### Crystals of space group Immm that contain oxygen, with calculated band gap on the k-point mesh and volume per atom

For 8 crystals of space group Immm that contain oxygen, the band gap on the k-point mesh and volume per atom were calculated with PBE+U in VASP 6.6.1 and collected in the table below. Zero stands for any gap under 0.1 eV. The column of mean atomic masses was obtained from the formulas, not from the calculations.

```
crystal      mean atomic mass (u)  gap on the k-point mesh (eV)  volume per atom (Å³)
Eu2Mn3O5                       55                          0.00                  14.0
SrCr4CdO8                      38                          0.56                  13.6
Sr2Fe2CuO5                     43                          0.55                  13.3
Sr2CrCu2O5                     43                          0.00                  13.1
MnCd2O3                        55                          0.00                  12.9
Sr2Ni3O5                       43                          1.44                  12.6
NaFe3Ir4O12                    58                          0.00                  11.1
MnNi2O3                        37                          2.03                  10.0
```

Crystals with a larger band gap on the k-point mesh tended to have a lower mean atomic mass. The tendency did not hold for Sr2Ni3O5 and SrCr4CdO8. With a larger band gap on the k-point mesh (1.44 eV against 0.56 eV), Sr2Ni3O5 nevertheless had the higher mean atomic mass of the two (43 u against 38 u).